# Crystals of space group P3m1 that contain arsenic: band gap, lattice parameter a and formation energy from calculation

We calculated the band gap, lattice parameter a and formation energy of 6 crystals of space group P3m1 that contain arsenic using r2SCAN+SOC as implemented in the unnamed code. The table below collects the values. The average atomic mass came from the formula alone, not from the calculations.

```
crystal     band gap (eV)   a (Å)  mean atomic mass (u)  formation energy (eV/atom)
In3SbAsP            0.000  4.3735                 95.35                      -0.296
B3SbAsP             0.522  3.4425                 43.35                       0.026
GaAlAs2             1.105  4.0003                 61.64                      -0.536
Al3SbAsP            0.634  4.0803                 51.43                      -0.487
Al2InBiAs2          0.000  4.2242                 87.93                      -0.278
Ga3SbAsP            0.000  4.0679                 72.80                      -0.344
```

The largest lattice parameter a belonged to In3SbAsP (4.3735 Å), the smallest to B3SbAsP (3.4425 Å). Crystals with a larger lattice parameter a mostly had a higher mean atomic mass as well. A counterexample came from Al3SbAsP and GaAlAs2: with 4.0803 Å the lattice parameter a of Al3SbAsP was larger than the 4.0003 Å of GaAlAs2, but its mean atomic mass of 51.43 u was lower than 61.64 u. The lattice parameter a hardly separated Al3SbAsP from Ga3SbAsP (4.0803 Å against 4.0679 Å). The mean atomic mass did, at 51.43 u against 72.80 u. The series B3SbAsP 3.4425 Å, Al3SbAsP 4.0803 Å, Ga3SbAsP 4.0679 Å, In3SbAsP 4.3735 Å replaced one element by the next one down its group, but the lattice parameter a did not change in one direction only.